The table below gives the effective hole mass and band gap of 7 crystals of space group P-43m. All values were calculated with revPBE in FLEUR MaX-R8.1. Before these calculations, all structures were relaxed with PBEsol.

```
crystal	hole mass (mₑ)	band gap (eV)
Mg4HfN4	1.24	2.456
Mg4TiN4	1.33	2.408
TaCu3S4	0.80	1.956
Cu4SO	0.36	1.171
Au4SO	0.29	1.167
Ag4SO	0.46	0.895
Mg4SnN4	2.41	0.727
```

The band gap ranges from 0.727 eV for Mg4SnN4 to 2.456 eV for Mg4HfN4. We see no clear connection between the band gap and the effective hole mass of these crystals.